In this example, UPET 0.3.1 and PET-OMAD-S were used to calculate the formation energy, Young's modulus and volume per atom for 15 crystals that contain tantalum, and the results are collected in the table below.

```
crystal,formation energy (eV/atom),Young's modulus (GPa),volume per atom (Å³)
TaCuTe3 (Amm2),0.08,58,24.01
TaSi5Ge6 (C2),0.27,73,22.02
TaNbAl10 (R-3),-0.21,194,15.90
TiTaMo2 (P4/mmm),-0.11,92,15.84
Ta6AsP5 (P-62m),-0.84,281,15.68
TaAl2Ru (I4/mmm),-0.23,154,15.06
TiTa2MoSi4 (Pmm2),-0.40,147,15.00
TaNbC2 (Pm),-0.16,313,11.99
Ta2NbN3 (P-6),-1.31,420,11.28
TiTaNbCN2 (P1),-1.02,340,11.12
Hf3Ta2N5 (C2/m),-1.61,328,10.98
ZrHf2Ta3N6 (P-62m),-1.62,382,10.90
Ta2NbN3 (R32),-1.36,488,10.65
HfTaVC3 (P3m1),-0.73,450,10.59
Sc2TaNbN4 (P-6m2),-1.70,381,10.56
```

Looking down the column, TaSi5Ge6 has the highest formation energy in the table (0.27 eV/atom), while Sc2TaNbN4 has the lowest (-1.70 eV/atom). Next, compare formation energy and volume per atom. In this table, a higher formation energy usually goes along with a larger volume per atom. Not every pair follows it. Compare TaNbC2 and Ta6AsP5: the formation energy of TaNbC2 is -0.16 eV/atom, that of Ta6AsP5 is -0.84 eV/atom, but for the volume per atom we find 11.99 Å³ for TaNbC2 and 15.68 Å³ for Ta6AsP5, so the volume per atom of TaNbC2 is smaller.